### Computed volume per atom and density across crystals that contain gallium

We report the volume per atom and density of 8 crystals that contain gallium, calculated at the PBE level with GPAW. Unlike the other columns, the mean atomic mass comes from the formula alone. As PBE usually overestimates volumes slightly, the densities obtained are slightly too low.

```
crystal	volume per atom (Å³)	mean atomic mass (u)	density (g/cm³)
ScGaAs2 (R3m)	26.42	66	4.16
CaGa2 (P6_3/mmc)	21.76	60	4.57
Al2Ga2BiAs3 (Pm)	26.03	78	5.00
AlGa2InSb4 (P-4m2)	31.48	96	5.07
GaBSbAs (Pmm2)	21.09	69	5.46
V2Ga5 (P4/mbm)	15.60	64	6.85
ZrGa6W (C2/m)	16.44	87	8.75
Ga2Pt (I4/mcm)	17.01	112	10.88
```

The data show a tendency for density to be lower where volume per atom is larger. An exception is AlGa2InSb4, whose volume per atom of 31.48 Å³ exceeds that of CaGa2 (21.76 Å³), yet whose density (5.07 g/cm³) is higher than that of CaGa2 (4.57 g/cm³).

Heavier atoms explain why AlGa2InSb4 is denser than CaGa2 although each atom occupies more volume. Its mean atomic mass is 96 u, compared with 60 u, and density is mean atomic mass over volume per atom. The largest volume per atom in the table belongs to AlGa2InSb4 (31.48 Å³), the smallest to V2Ga5 (15.60 Å³).